# Calculated ionisation energy, minimum direct gap and electron affinity for films with (11-20) faces

The table below lists 11 films with (11-20) faces with their ionisation energy, minimum direct gap and electron affinity, all of them calculated with rSCAN in VASP. The crystal structures were relaxed beforehand with PBE, and these calculations start from those structures.

```
crystal,crystal structure,film,ionisation energy (eV),minimum direct gap (eV),electron affinity (eV)
HgCdTe2(11-20),R3m,9.4 Å,5.42,1.2,4.2
AlGaPN(11-20),P3m1,10.6 Å,5.32,0.7,4.7
Ge2SnTe2Se(11-20),P3m1,4.2 Å,4.99,1.1,4.0
Mg5Se2S3(11-20),R3m,4.1 Å,6.51,3.4,3.1
LiO(11-20),P6_3/mmc,7.9 Å,4.90,2.4,2.5
SrMg2N2(11-20),P-3m1,7.3 Å,3.53,1.0,2.6
Al5As3P2(11-20),R3m,6.0 Å,5.70,0.6,5.1
ZnBeO2(11-20),P3m1,8.9 Å,6.27,2.9,3.4
BiSb(11-20),R3m,11.2 Å,4.64,0.4,4.4
BeSe(11-20),wurtzite,14.6 Å,6.29,3.6,2.7
AlP(11-20),wurtzite,11.7 Å,6.09,2.2,3.9
```

Of all the crystals here, the ionisation energy is highest for Mg5Se2S3(11-20) (6.51 eV) and lowest for SrMg2N2(11-20) (3.53 eV). There is a tendency here: where the ionisation energy is higher, the minimum direct gap is usually larger too.

An exception is Al5As3P2(11-20): its ionisation energy is higher than that of LiO(11-20) (5.70 eV against 4.90 eV), yet its minimum direct gap is smaller (0.6 eV against 2.4 eV). For Ge2SnTe2Se(11-20) and LiO(11-20) the ionisation energy barely differs (4.99 eV, 4.90 eV), whereas the minimum direct gap clearly does (1.1 eV, 2.4 eV).